For 12 hydrogen interstitials, we calculated the maximum shift of a host atom, defect formation energy and density of states near the Fermi level with PBEsol, using Quantum ESPRESSO. The results are collected in the table below.

```
crystal  crystal structure                            defect  max. shift of a host atom (Å)  defect formation energy (eV)  DOS within 0.4 eV of the Fermi level (states/eV per atom)
Ti3Au                Pm-3n  H interstitial, cell of 33 atoms                            0.1                          −0.7                                                      1.008
Sr3AlO               Pm-3m  H interstitial, cell of 41 atoms                            0.1                          −0.7                                                      0.628
Zr                     hcp  H interstitial, cell of 37 atoms                            0.0                          −0.6                                                      1.095
Zr4Pd2O              Fd-3m  H interstitial, cell of 29 atoms                            0.0                          −0.5                                                      0.941
Ru                     fcc  H interstitial, cell of 28 atoms                            0.0                          −0.1                                                      0.954
Ta2AlC            P6_3/mmc  H interstitial, cell of 33 atoms                            0.1                           0.2                                                      0.315
Zr4WC5                R-3m  H interstitial, cell of 31 atoms                            0.2                           0.5                                                      0.204
CuSe2                 Pnnm  H interstitial, cell of 25 atoms                            0.4                           0.6                                                      0.413
PdTeSe                P3m1  H interstitial, cell of 28 atoms                            0.4                           0.7                                                      0.417
Zr2CS             P6_3/mmc  H interstitial, cell of 33 atoms                            0.2                           1.0                                                      0.241
WN               NiAs type  H interstitial, cell of 37 atoms                            0.1                           1.8                                                      0.406
TaC              rock salt  H interstitial, cell of 33 atoms                            0.1                           1.9                                                      0.285
```

The mean defect formation energy is 0.9 eV among the 4 entries that contain carbon and 0.1 eV among those that do not. The defect formation energy and the density of states near the Fermi level largely run against each other here: a higher defect formation energy usually comes with a lower density of states near the Fermi level. One departure concerns the H interstitial in WN and the H interstitial in Zr4WC5. With 1.8 eV, the H interstitial in WN has a higher defect formation energy than the H interstitial in Zr4WC5 with 0.5 eV, but its density of states near the Fermi level is higher: 0.406 states/eV per atom compared with 0.204 states/eV per atom. A second exception is the H interstitial in PdTeSe, which has a higher defect formation energy than the H interstitial in Ta2AlC (0.7 eV against 0.2 eV), yet its density of states near the Fermi level is higher than that of the H interstitial in Ta2AlC (0.417 states/eV per atom against 0.315 states/eV per atom). All defects are neutral, and their energies refer to atoms exchanged with the pure elements.